### Films with (11-20) faces: band gap, electron affinity and ionisation energy

Table of band gap, electron affinity and ionisation energy for 17 films with (11-20) faces. The calculations were done in VASP 6.6.1 with SCAN. The structures used here were relaxed with PBE first.

| crystal | crystal structure | film | band gap (eV) | electron affinity (eV) | ionisation energy (eV) |
|---|---|---|---|---|---|
| Sc3AlN4(11-20) | R-3m | 7.8 Å | 0.57 | 2.92 | 3.5 |
| GeTe(11-20) | R3m | 16.9 Å | 0.69 | 4.21 | 4.9 |
| Ge(11-20) | P6_3/mmc | 16.2 Å, H-capped | 0.69 | 3.70 | 4.4 |
| GaInAsP(11-20) | R3m | 6.2 Å | 0.72 | 4.61 | 5.3 |
| ZnCdBrN(11-20) | R3m | 5.2 Å | 0.86 | 4.31 | 5.2 |
| BeSnAs2(11-20) | R3m | 4.0 Å | 0.91 | 4.47 | 5.4 |
| Al3Sb2As(11-20) | P3m1 | 8.6 Å | 1.05 | 4.16 | 5.2 |
| Al2SbAs(11-20) | R3m | 8.5 Å | 1.13 | 4.17 | 5.3 |
| Cs6IClO2(11-20) | P-6m2 | 16.2 Å | 1.61 | 0.68 | 2.3 |
| Al4GaP5(11-20) | R3m | 7.8 Å | 1.68 | 4.29 | 6.0 |
| Al2In3As4P(11-20) | R3m | 4.2 Å | 1.99 | 3.59 | 5.6 |
| ScGaN2(11-20) | P3m1 | 8.5 Å | 2.05 | 2.47 | 4.5 |
| Mg2PBr(11-20) | R3m | 4.2 Å | 2.19 | 3.33 | 5.5 |
| Cd5Te4S(11-20) | R3m | 4.6 Å | 2.21 | 3.51 | 5.7 |
| AlN(11-20) | wurtzite | 4.7 Å | 2.44 | 3.15 | 5.6 |
| YAlO3(11-20) | R-3c | 10.6 Å | 4.55 | 2.22 | 6.8 |
| CsNaCl2(11-20) | R-3m | 6.7 Å | 4.71 | 1.06 | 5.8 |

There is a general tendency for a higher ionisation energy to come with a larger band gap. Not every pair follows it. For BeSnAs2(11-20) the ionisation energy is 5.4 eV and for ScGaN2(11-20) it is 4.5 eV, but the band gap of BeSnAs2(11-20) (0.91 eV) is smaller than that of ScGaN2(11-20) (2.05 eV). For Cd5Te4S(11-20) and CsNaCl2(11-20) the ionisation energy is close, 5.7 eV against 5.8 eV. The band gap is not: 2.21 eV against 4.71 eV. The band gap of CsNaCl2(11-20) is largest in the table at 4.71 eV, while that of Sc3AlN4(11-20) is smallest at 0.57 eV.